This step of the workflow collects the density, formation energy, degree of spin polarisation near the Fermi level and maximum atomic spin moment of 7 crystals of space group P4/nmm, each calculated with PBEsol using VASP.

```
crystal  density (g/cm³)  formation energy (eV/atom)  degree of spin polarisation (%)  max. spin moment of an atom (μB)
MnAlPb             8.817                        0.14                               16                               2.4
CaFeSbF            5.533                       -1.63                               36                               2.4
Fe2As              8.412                       -0.13                               74                               2.2
Co2Ni              9.418                        0.00                               72                               1.6
LaMnPS             5.943                       -1.13                                2                               1.6
CeCuSb2            8.231                       -0.66                               64                               0.4
LaTiGe             6.440                       -0.65                                3                               0.1
```

In this table, a higher density mostly goes along with a higher formation energy. One exception is Co2Ni compared with MnAlPb: its density is higher, 9.418 g/cm³ against 8.817 g/cm³, but its formation energy of 0.00 eV/atom is lower than the 0.14 eV/atom of MnAlPb. Looking at the density column, Co2Ni comes out on top with 9.418 g/cm³ and CaFeSbF at the bottom with 5.533 g/cm³.